## Table of formation energy and mean nearest-neighbour distance for crystals of two elements

For 15 crystals of two elements I calculated the formation energy and mean nearest-neighbour distance with LDA in GPAW. The results are in the table that follows. Mean atomic masses are taken from the formulas, not from the calculations.

```
crystal	structure	formation energy (eV/atom)	mean nearest-neighbour distance (Å)	mean atomic mass (u)
Ag3Pt	Cu3Au type	0.0098	2.8036	129.7
CaC2	C2/c	0.0929	1.6725	21.4
ZnPd	R-3m	-0.4252	2.5617	85.9
NbAs	I4_1md	-0.7737	2.5856	83.9
ZnNi	WC type	-0.1826	2.4602	62.0
PdSe2	Pa-3	-0.3050	2.5044	88.1
Si7Ge	P-43m	0.0059	2.3479	33.7
ZrO2	P4_2/nmc	-3.8723	2.0530	41.1
SrGe2	P6/mmm	-0.4970	2.7973	77.6
Au3Rh	Cu3Au type	0.1787	2.8280	173.5
Ta3C2	P-3m1	-0.6123	2.1502	113.4
Al3Pt	P-6m2	-0.3883	2.6330	69.0
MoB2	P6/mmm	-0.3475	1.9443	39.2
Al5In2	C2/m	0.0775	2.7784	52.1
VSi	Cmmm	-0.3690	2.4467	39.5
```

The data show a positive link between mean atomic mass and mean nearest-neighbour distance, although some crystals may not follow it. An example against the trend: Ta3C2 has a higher mean atomic mass than Al5In2, 113.4 u compared with 52.1 u, and still a smaller mean nearest-neighbour distance, 2.1502 Å compared with 2.7784 Å.